Defect formation energy and maximum shift of a host atom of selected point defects in crystals that contain boron

The defect formation energy and maximum shift of a host atom of 10 point defects in crystals that contain boron were calculated with rev-vdW-DF2, using VASP, and are collected in the table.

| crystal | crystal structure | defect | defect formation energy (eV) | max. shift of a host atom (Å) |
|---|---|---|---|---|
| AlB2N3 | Cm | Al-on-B antisite, cell of 36 atoms | 1.08 | 0.34 |
| GaBSbN | R3m | B-on-Ga antisite, cell of 28 atoms | 2.08 | 0.44 |
| NbBSe | R-3m | B vacancy, cell of 23 atoms | 2.39 | 0.07 |
| GaBS2 | P-6m2 | Ga vacancy, cell of 31 atoms | 3.10 | 1.17 |
| BN | P-6m2 | H interstitial, cell of 37 atoms | 3.34 | 0.39 |
| BPS4 | I222 | B vacancy, +2.4% biaxial strain in the (001) plane, cell of 35 atoms | 3.70 | 0.23 |
| ScB7N8 | Cm | N vacancy (site 4 of 8), cell of 47 atoms | 5.99 | 0.92 |
| BSbN2 | P-3m1 | N vacancy (next to 3 B), cell of 31 atoms | 6.10 | 0.22 |
| BP | P-6m2 | P vacancy (site 1 of 2), cell of 35 atoms | 6.55 | 0.05 |
| AlB3N4 | Pm | B vacancy (site 3 of 3), cell of 31 atoms | 7.86 | 0.54 |

The maximum shift of a host atom and the defect formation energy appear unrelated for these crystals. The extremes of defect formation energy are the B vacancy in AlB3N4 with 7.86 eV and the Al-on-B antisite in AlB2N3 with 1.08 eV. We treat the defects as neutral. Their energies refer to exchange of atoms with the pure elements.